Calculated mean nearest-neighbour distance, work function and surface energy of films with (100) faces

Listed here are 15 films with (100) faces together with their mean nearest-neighbour distance, work function and surface energy. All values were obtained from PBEsol calculations carried out in VASP 6.6.1.

\begin{tabular}{lrrrrr}
\hline
crystal & crystal structure & film & mean nearest-neighbour distance (Å) & work function (eV) & surface energy (J/m²) \\
\hline
OsO2(100) & rutile & 6.7 Å & 1.94 & 5.4 & 2.05 \\
AlFe2B2(100) & Cmmm & 4.3 Å & 1.98 & 4.8 & 3.32 \\
TaMoC2(100) & Imm2 & 5.9 Å & 2.08 & 4.2 & 3.19 \\
TaNbN(100) & P4/nmm & 7.8 Å & 2.12 & 3.7 & 2.67 \\
YSc3In2N6(100) & C2/m & 4.9 Å & 2.18 & 4.2 & 2.31 \\
Sc5InN6(100) & C2/m & 4.8 Å & 2.20 & 3.5 & 3.14 \\
CeBiS2O(100) & P4/nmm & 8.0 Å & 2.46 & 3.8 & 0.59 \\
ZrTiPt2Si2(100) & Pmn2\_1 & 7.7 Å & 2.48 & 4.5 & 2.51 \\
NdRh2Si2(100) & I4/mmm & 8.0 Å & 2.49 & 4.1 & 2.01 \\
Ni3Sb(100) & Pmmn & 4.2 Å & 2.49 & 4.6 & 1.43 \\
AlCo2Pt(100) & I4/mmm & 5.5 Å & 2.51 & 4.8 & 2.40 \\
HfSi(100) & Pnma & 13.6 Å & 2.55 & 2.8 & 2.72 \\
SrPd2As2(100) & I4/mmm & 4.4 Å & 2.55 & 3.9 & 0.81 \\
Cu2AgSn(100) & Pmmn & 6.6 Å & 2.67 & 4.6 & 0.97 \\
AgAu3Pd2(100) & C2/m & 11.6 Å & 2.80 & 5.3 & 1.21 \\
\hline
\end{tabular}

Among these crystals, OsO2(100) shows the largest work function (5.4 eV), while HfSi(100) shows the smallest (2.8 eV). Within this set, the work function does not follow the surface energy in any recognizable way.